Using VASP, the band gap and mean nearest-neighbour distance of 10 crystals of space group P222_1 were calculated with PBEsol. The results are tabulated below.

| crystal | band gap (eV) | mean nearest-neighbour distance (Å) |
|---|---|---|
| ScInAg2S4 | 1.21 | 2.462 |
| GeSnS4 | 2.06 | 2.287 |
| ScInAu2S4 | 1.08 | 2.388 |
| AuPdSn4Bi4 | 0.00 | 2.839 |
| ScInCu2S4 | 0.90 | 2.326 |
| BC2N | 1.99 | 1.547 |
| GaInAu2S4 | 0.00 | 2.389 |
| Li2ScInS4 | 2.64 | 2.432 |
| Ga2AgAuS4 | 0.39 | 2.333 |
| BPC2 | 0.60 | 1.700 |

No monotonic trend in band gap is found down the group in the series ScInCu2S4 0.90 eV, ScInAg2S4 1.21 eV, ScInAu2S4 1.08 eV, in which only one element is varied. No consistent tendency links the mean nearest-neighbour distance to the band gap among the listed crystals. The band gaps from PBEsol are usually smaller than the measured values.